# Calculated band gap and ionisation energy for films that contain silicon

This table collects 7 films that contain silicon. Their band gap and ionisation energy were calculated with SIESTA at the PBE+D3 level. The structures used here were relaxed beforehand with PBE.

<table>
<tr><th>crystal</th><th>crystal structure</th><th>film</th><th>band gap (eV)</th><th>ionisation energy (eV)</th></tr>
<tr><td>Mg2SiSnN4(100)</td><td>I-4</td><td>4.7 Å</td><td>0.74</td><td>4.26</td></tr>
<tr><td>Si3N4(0001)</td><td>P6_3/m</td><td>5.9 Å</td><td>2.19</td><td>6.04</td></tr>
<tr><td>Si2SeO3(001)</td><td>–</td><td>7 Å, Se at the surface</td><td>2.47</td><td>6.27</td></tr>
<tr><td>Si2SO3(001)</td><td>–</td><td>7 Å, S at the surface</td><td>2.95</td><td>6.83</td></tr>
<tr><td>In2Si2O7(110)</td><td>C2/m</td><td>5.2 Å</td><td>1.80</td><td>7.08</td></tr>
<tr><td>SiGeO4(110)</td><td>C222_1</td><td>15.2 Å</td><td>3.90</td><td>8.12</td></tr>
<tr><td>SiO2(110)</td><td>rutile</td><td>6.0 Å</td><td>4.00</td><td>8.14</td></tr>
</table>

There is a general trend in the table for the band gap to be larger where the ionisation energy is higher. One exception is In2Si2O7(110). Its ionisation energy is higher than that of Si2SeO3(001) (7.08 eV against 6.27 eV), yet its band gap is smaller (1.80 eV against 2.47 eV). The largest band gap in this set belongs to SiO2(110) (4.00 eV). The smallest belongs to Mg2SiSnN4(100) (0.74 eV).